Using UPET 0.3.1 with PET-MAD-S 1.6, we calculated the maximum zone-centre phonon frequency without LO shift and shear modulus of 16 crystals that contain gold, and the results are collected in the table. Whether every one of these crystals can be made is not shown by calculations like these, and some exist only on paper.

| crystal | structure | max. phonon at Γ, no LO shift (cm⁻¹) | shear modulus (GPa) |
|---|---|---|---|
| Al3Ga3Au2Ir2 | Pm | 350.0 | 55.02 |
| Mg2AuN | R3m | 515.4 | 45.68 |
| Zr2Hf2CuAu | C2/m | 213.8 | 43.78 |
| AuP2 | P2_1/c | 451.9 | 36.53 |
| Ga2InAu3C3 | P-62m | 649.5 | 33.65 |
| InCu2Au | P4/mmm | 185.0 | 31.38 |
| Li4Cu3Au3Ge2 | Cm | 297.2 | 30.62 |
| Li2AuSn | F-43m | 341.9 | 29.97 |
| CuAuSnSb | P3m1 | 195.5 | 28.96 |
| In4AuIr | R-3m | 152.3 | 21.43 |
| Au2SnS3 | Imm2 | 334.5 | 12.97 |
| In2CuAu | P-3m1 | 199.1 | 12.32 |
| RbLiAu2 | P4/mmm | 300.6 | 12.00 |
| AuSn2Pb2 | Aea2 | 129.4 | 8.71 |
| BaLaAu10 | Pmmm | 145.6 | 8.07 |
| InCuAu2 | Heusler | 136.2 | 6.86 |

Across the table, maximum zone-centre phonon frequency without LO shift mostly increases along with shear modulus, so a higher shear modulus tends to mean a higher maximum zone-centre phonon frequency without LO shift. For InCu2Au (shear modulus 31.38 GPa, maximum zone-centre phonon frequency without LO shift 185.0 cm⁻¹) and Au2SnS3 (shear modulus 12.97 GPa, maximum zone-centre phonon frequency without LO shift 334.5 cm⁻¹), the tendency fails: the higher shear modulus belongs to InCu2Au, yet its maximum zone-centre phonon frequency without LO shift is lower. The comparison of Zr2Hf2CuAu with Li2AuSn runs against the tendency too: shear modulus is 43.78 GPa for Zr2Hf2CuAu and 29.97 GPa for Li2AuSn, so Zr2Hf2CuAu has the higher shear modulus, but maximum zone-centre phonon frequency without LO shift is 213.8 cm⁻¹ for Zr2Hf2CuAu and 341.9 cm⁻¹ for Li2AuSn, which makes it lower for Zr2Hf2CuAu.